The minimum direct gap, effective hole mass and effective electron mass of crystals of space group P3m1 from calculations

This table gives calculated minimum direct gap, effective hole mass and effective electron mass for 7 crystals of space group P3m1. All values come from PBE calculations that we run in CP2K. We first relax all structures with LDA and then carry out the calculations on them.

```
crystal,minimum direct gap (eV),hole mass (mₑ),electron mass (mₑ)
LaScO3,3.9,2.0,0.981
Al4GaInN6,1.6,0.8,0.370
YScGaN3,1.8,0.6,0.352
Si5SnC6,2.4,0.6,0.427
YAlGaN3,1.5,0.6,0.380
YGaBiN3,0.6,0.3,0.150
AlGaIn4N6,0.4,0.2,0.067
```

- LaScO3 has the largest effective electron mass in the table (0.981 mₑ), and AlGaIn4N6 has the smallest effective electron mass (0.067 mₑ).
- Crystals with a larger minimum direct gap tend to have a larger effective electron mass as well.
- Compared with YAlGaN3, YScGaN3 goes against the trend. It has a larger minimum direct gap, 1.8 eV instead of 1.5 eV, and still its effective electron mass of 0.352 mₑ is smaller than the 0.380 mₑ of YAlGaN3.